### The volume per atom and lattice parameter c of crystals of space group Pnnm that contain sulfur

The volume per atom and lattice parameter c of 7 crystals of space group Pnnm that contain sulfur were computed with SevenNet-l3i5. SevenNet was used for all runs, and the table shows the results.

```
crystal	volume per atom (Å³)	c (Å)
MnS2	14.2	3.2681
FeS2	13.6	3.3918
OsS2	15.7	3.5708
RuS2	15.4	3.5901
RhS2	16.5	3.6677
GaS	23.7	3.6974
La4S3N2	24.1	4.0742
```

The lattice parameter c and the volume per atom tend to rise together. A larger lattice parameter c usually comes with a larger volume per atom. Compare FeS2 with MnS2. The lattice parameter c is 3.3918 Å for FeS2 and 3.2681 Å for MnS2. The volume per atom is 13.6 Å³ for FeS2 and 14.2 Å³ for MnS2, so it is smaller for the crystal with the larger lattice parameter c.